### Crystals that contain hafnium, calculated static permittivity, band gap and electronic permittivity

Set: 6 crystals that contain hafnium. Quantities: static permittivity, band gap and electronic permittivity. Source: LDA calculations in VASP.

```
crystal	static relative permittivity	band gap (eV)	electronic relative permittivity
HfSiO4 (I4_1/amd)	11	5.416	3.961
HfO2 (I4_1/amd)	12	4.343	4.165
Hf2TiSiO8 (I-4m2)	16	3.777	4.515
HfSi2N4 (R3m)	22	2.328	7.121
ZrHfO4 (P-4m2)	42	4.154	5.391
Sr2HfTiO6 (I4/m)	50	2.756	5.267
```

The band gap spans from 2.328 eV for HfSi2N4 to 5.416 eV for HfSiO4. In most cases, where the band gap is larger, the electronic permittivity is lower. ZrHfO4 goes against this. Its band gap is larger than that of Hf2TiSiO8 (4.154 eV against 3.777 eV). Yet its electronic permittivity is higher (5.391 against 4.515). Measured band gaps are usually larger than those calculated with LDA.